# Crystals of three elements: elastic constant C44 and longitudinal speed of sound

The table holds calculated elastic constant C44 and longitudinal speed of sound for 7 crystals of three elements. The method was SevenNet-0, and the program was SevenNet 0.13.0.

| crystal | structure | C44 (GPa) | longitudinal speed of sound (km/s) |
|---|---|---|---|
| Ti2CN | P4/mmm | 135.4 | 9.660 |
| GaBP2 | P-4m2 | 47.2 | 6.125 |
| CaZn5O6 | R3 | 34.2 | 5.662 |
| LuHS | P4/nmm | 39.6 | 4.257 |
| Na2Hf3Cl8 | R-3m | 11.6 | 3.591 |
| GaIn3Sb4 | P-43m | 14.6 | 3.151 |
| HfPtBi | I4mm | 17.1 | 2.959 |

Ti2CN has the highest elastic constant C44 in the table, 135.4 GPa. The lowest elastic constant C44 belongs to Na2Hf3Cl8, with 11.6 GPa. The longitudinal speed of sound and the elastic constant C44 mostly rise together. A crystal with a higher longitudinal speed of sound usually has a higher elastic constant C44. The trend fails for Na2Hf3Cl8 and HfPtBi. Their longitudinal speed of sound values are 3.591 km/s and 2.959 km/s. Their elastic constant C44 values are 11.6 GPa and 17.1 GPa. The elastic constant C44 of Na2Hf3Cl8 is lower, although its longitudinal speed of sound is higher.